**Calculated density, refractive index at 193 nm, extinction coefficient at 589 nm and extinction coefficient at 193 nm of crystals that contain sulfur**

For 7 crystals that contain sulfur, the density, refractive index at 193 nm, extinction coefficient at 589 nm and extinction coefficient at 193 nm were calculated with r2SCAN in VASP. The values are collected in the following table.

| crystal | density (g/cm³) | refractive index at 193 nm | extinction coefficient at 589 nm | extinction coefficient at 193 nm |
|---|---|---|---|---|
| AlGaTeS2 (Imm2) | 3.71 | 2.15 | 0.000 | 2.001 |
| Ga2TeSeS (Cc) | 4.56 | 1.99 | 0.000 | 1.982 |
| AlGa2Ag3S6 (P31c) | 5.06 | 2.43 | 0.238 | 1.807 |
| GaInAg2S4 (I-42m) | 4.78 | 2.52 | 0.259 | 1.515 |
| GaInAu2S4 (I-42m) | 6.49 | 2.21 | 0.573 | 1.763 |
| CuSiSbS (R3m) | 4.66 | 1.77 | 0.782 | 2.234 |
| Ag4TeSeS4 (Cm) | 6.38 | 1.38 | 1.652 | 1.683 |

Crystals with a higher extinction coefficient at 589 nm tend to have a higher density as well. The trend does not hold for CuSiSbS and AlGa2Ag3S6. Although the extinction coefficient at 589 nm of CuSiSbS is higher, at 0.782 compared with 0.238, its density is lower: 4.66 g/cm³ against 5.06 g/cm³. Among these crystals, GaInAu2S4 has the highest density, at 6.49 g/cm³, and AlGaTeS2 the lowest, at 3.71 g/cm³.